Below are 9 crystals that contain niobium. For each one the table gives the maximum zone-centre phonon frequency without LO shift, mean nearest-neighbour distance and Debye temperature, as calculated with CHGNet 0.3.0 in the chgnet package.

```
crystal     structure  max. phonon at Γ, no LO shift (cm⁻¹)  mean nearest-neighbour distance (Å)  elastic Debye temperature (K)
NbPbNO2        P4/mmm                                 457.0                                 2.22                         371.84
NbAs           I4_1md                                 171.9                                 2.64                         253.36
Li2NbVO6          R-3                                 776.7                                 1.94                         652.58
NbB2           P6/mmm                                 497.2                                 2.02                         438.13
Ti2NbVO8         Immm                                 740.8                                 1.98                         541.11
HfTi2NbO8        Cmmm                                 644.2                                 2.01                         489.18
NbN           WC type                                 514.0                                 2.25                         414.77
NbVIr2O8         Immm                                 639.4                                 2.00                         319.48
Sr3HfNb2O9     P4/mmm                                 684.9                                 2.21                         407.97
```

In most cases, the crystals with a higher Debye temperature also show a higher maximum zone-centre phonon frequency without LO shift. Exceptions exist. For NbB2, the Debye temperature is 438.13 K and the maximum zone-centre phonon frequency without LO shift 497.2 cm⁻¹, for NbVIr2O8 they are 319.48 K and 639.4 cm⁻¹, so the Debye temperature of NbB2 is higher while its maximum zone-centre phonon frequency without LO shift is lower. Of all entries, Li2NbVO6 has the highest Debye temperature at 652.58 K, and NbAs has the lowest Debye temperature at 253.36 K.